# Results for point defects in crystals that contain copper: change in volume per atom and distance to the site's neighbours

We calculate the change in volume per atom and distance to the site's neighbours of 13 point defects in crystals that contain copper with PBE in the unnamed plane-wave code, and the table below gives the results.

| crystal | crystal structure | defect | change in volume (%) | mean distance to neighbours (Å) |
|---|---|---|---|---|
| Cr4AlCuTe8 | F-43m | Br-doped, cell of 28 atoms | 0.46 | 2.8875 |
| Cu3AuSn4 | C2/m | Cd-doped, cell of 32 atoms | 1.21 | 2.8780 |
| Cu2AuSn3 | Cm | 16.7% Pb | 1.69 | 2.8562 |
| Al5Cu3Ru2 | P4/mmm | Zn-doped, cell of 40 atoms | 0.15 | 2.7876 |
| GaCoCuAs | Pmn2_1 | Sn-doped, cell of 32 atoms | 1.62 | 2.7343 |
| BaCu | P6_3/mmc | 6.25% Pd | 0.07 | 2.6582 |
| Al4Cu15 | P4/mmm | 6.67% Li | 0.48 | 2.6273 |
| InCuSe2 | P-4m2 | Zn-doped, cell of 32 atoms | −1.77 | 2.5018 |
| GaCd2CuS4 | I-42m | Mg-doped, cell of 40 atoms | 2.24 | 2.4879 |
| La2CuO4 | Cmce | Ag-doped, cell of 28 atoms | 6.37 | 2.1686 |
| LaCuO2 | R-3m | F-doped, cell of 32 atoms | 0.60 | 1.9085 |
| Cu4SiGeO8 | I-4 | 12.5% N | 0.81 | 1.8061 |
| GaInCu2O4 | P-6m2 | N-doped, cell of 48 atoms | 0.11 | 1.8017 |

The distance to the site's neighbours ranges from 1.8017 Å for N-doped GaInCu2O4 to 2.8875 Å for Br-doped Cr4AlCuTe8. Sorting by distance to the site's neighbours leaves the change in volume per atom without a clear pattern.